### Results for sheets that contain fluorine: energy above the bulk and layer spacing

Below are 7 sheets that contain fluorine. Their energy above the bulk and layer spacing come from calculations with PBE+D3(BJ), run in the unnamed plane-wave code.

```
crystal       form  energy above the bulk (J/m²)  layer spacing (Å)
KYI2F2    3 layers                           0.8              10.81
CuHClF    3 layers                           0.9               5.68
BaSnF4    2 layers                           0.3              10.83
Sc2Br3F3  3 layers                           0.2               5.62
BiSbN2F2  2 layers                           0.5               5.90
CaBiS2F   2 layers                           0.7              13.75
SrIF      2 layers                           0.3               8.91
```

Of all the crystals here, CuHClF has the highest energy above the bulk, with 0.9 J/m². The lowest energy above the bulk is found for Sc2Br3F3, with 0.2 J/m². Put the energy above the bulk column next to the layer spacing column and no pattern appears. In this set there is no clear link between them.